Computed heat capacity at 300 K, linear thermal expansion coefficient at 300 K, elastic constant C12 and entropy at 298 K of selected elemental crystals

Table contents: heat capacity at 300 K, linear thermal expansion coefficient at 300 K, elastic constant C12 and entropy at 298 K of 12 elemental crystals, from r2SCAN calculations performed with VASP.

| crystal | structure | isobaric heat capacity at 300 K (J/(K·mol of atoms)) | linear thermal expansion at 300 K (×10⁻⁶/K) | C12 (GPa) | entropy at 298 K (J/(K·mol of atoms)) |
|---|---|---|---|---|---|
| Pb | fcc | 27.30 | 30.64 | 40.35 | 66.23 |
| Te | P3_121 | 25.14 | 29.07 | 5.41 | 50.63 |
| Au | fcc | 26.18 | 17.97 | 148.78 | 50.38 |
| Pd | P6_3/mmc | 25.89 | 11.81 | 194.83 | 38.08 |
| Pt | fcc | 25.92 | 9.17 | 243.43 | 42.12 |
| Rh | fcc | 24.83 | 8.19 | 200.90 | 31.71 |
| Sc | hcp | 25.08 | 8.09 | 44.06 | 34.30 |
| Ru | fcc | 24.83 | 8.05 | 247.84 | 32.02 |
| Ir | hcp | 25.27 | 6.95 | 219.22 | 37.85 |
| Ir | fcc | 24.92 | 6.44 | 249.63 | 35.68 |
| Re | hcp | 24.89 | 5.84 | 305.62 | 37.27 |
| Mo | bcc | 23.72 | 4.95 | 164.05 | 28.55 |

A larger linear thermal expansion coefficient at 300 K is mostly accompanied by a lower elastic constant C12. For Pt and Mo the trend does not hold: Pt has the larger linear thermal expansion coefficient at 300 K (9.17 ×10⁻⁶/K, 4.95 ×10⁻⁶/K for Mo), and its elastic constant C12 of 243.43 GPa is higher than the 164.05 GPa of Mo. Another exception concerns Pd and Sc. Although Pd has the larger linear thermal expansion coefficient at 300 K of the two (11.81 ×10⁻⁶/K against 8.09 ×10⁻⁶/K), the elastic constant C12 of Pd is higher (194.83 GPa against 44.06 GPa). Linear thermal expansion coefficient at 300 K is almost the same for Rh and Sc (8.19 ×10⁻⁶/K, 8.09 ×10⁻⁶/K), whereas their elastic constant C12 values are 200.90 GPa and 44.06 GPa. Among the listed crystals, elastic constant C12 is highest for Re (305.62 GPa) and lowest for Te (5.41 GPa).